This table gives calculated values of the formation energy, density of states near the Fermi level, mean nearest-neighbour distance and density for 10 crystals that contain platinum. All calculations were carried out with rev-vdW-DF2 in VASP 6.6.1.

```
crystal,structure,formation energy (eV/atom),DOS within 0.2 eV of the Fermi level (states/eV per atom),mean nearest-neighbour distance (Å),density (g/cm³)
Ni2Pt,I4/mmm,-0.034,1.6,2.51,14.0
PtMoSe4,C2/m,-0.271,0.5,2.55,8.0
MnPtBi,P4_2/mmc,0.099,0.5,2.78,11.5
CrPtSe4,P2/m,-0.379,0.4,2.51,7.6
ZrVPtSe6,P3m1,-0.776,0.4,2.58,6.8
TiPtSe4,C2/m,-0.677,0.3,2.55,7.1
NiPtSi2,Pmc2_1,-0.574,0.2,2.33,9.4
TiPtTe2Se2,Pm,-0.605,0.2,2.59,7.6
HfPtTe2S2,Pm,-0.770,0.2,2.55,8.0
TiPtS4,P-3m1,-0.963,0.2,2.42,5.4
```

- There is a general tendency for the formation energy to rise with the density: a higher density mostly goes with a higher formation energy.
- The trend does not hold everywhere. Compare HfPtTe2S2 and CrPtSe4, with a density of 8.0 g/cm³ and 7.6 g/cm³ respectively. Although HfPtTe2S2 has the higher density, its formation energy of -0.770 eV/atom is lower than the -0.379 eV/atom found for CrPtSe4.
- Of the crystals in the table, 3 contain titanium. Their mean density is 6.7 g/cm³, whereas that of the rest is 9.3 g/cm³.
- The highest density here is that of Ni2Pt, 14.0 g/cm³, and the lowest is found for TiPtS4, 5.4 g/cm³.